### Values of basal-plane lattice thermal conductivity at 300 K and volume per atom across crystals of space group R-3m

For this entry we calculated the basal-plane lattice thermal conductivity at 300 K and volume per atom of 9 crystals of space group R-3m, using PET-OMat-S+D3(BJ) as implemented in UPET 0.3.1.

| crystal | basal-plane lattice thermal conductivity at 300 K (W/(m K)) | volume per atom (Å³) |
|---|---|---|
| B6O | 241 | 7.251 |
| B6As | 127 | 9.085 |
| GaCuO2 | 16 | 11.107 |
| ZnSiN2 | 16 | 8.555 |
| ScInN2 | 11 | 11.957 |
| InAlN2 | 9 | 10.425 |
| Ca2PI | 4 | 28.441 |
| Sr2IN | 4 | 26.395 |
| Sr2AsI | 2 | 34.921 |

There is a rough trend in the table: a larger volume per atom mostly comes with a lower basal-plane lattice thermal conductivity at 300 K. An exception to watch for is B6As. Its volume per atom of 9.085 Å³ is above the 8.555 Å³ of ZnSiN2, and still its basal-plane lattice thermal conductivity at 300 K (127 W/(m K)) is higher than that of ZnSiN2 (16 W/(m K)). The 3 crystals that contain iodine have a mean volume per atom of 29.919 Å³. The others average 9.730 Å³.